Table of effective electron mass and band gap for crystals of space group Cmcm that contain oxygen

The table lists the effective electron mass and band gap of 7 crystals of space group Cmcm that contain oxygen, calculated with r2SCAN in VASP. All structures come from an earlier relaxation with PBEsol. Mean atomic masses come from the chemical formulas, not from the calculations.

```
crystal	mean atomic mass (u)	electron mass (mₑ)	band gap (eV)
SrBiIO2	91.10	0.6	3.28
ScBiSO2	63.60	0.6	1.86
SnSbClO2	61.58	0.3	1.84
CdAgAsO4	51.31	0.3	0.57
Ca4SbPO	47.01	0.3	1.38
Na2SnO3	35.45	0.4	2.52
NaLiO2	15.48	1.1	2.68
```

In most cases, a crystal with a larger effective electron mass also has a larger band gap. Compared with Na2SnO3, ScBiSO2 has the larger effective electron mass (0.6 mₑ against 0.4 mₑ) and still the smaller band gap (1.86 eV against 2.52 eV). At 3.28 eV, the band gap of SrBiIO2 is the largest in the table. That of CdAgAsO4, at 0.57 eV, is the smallest.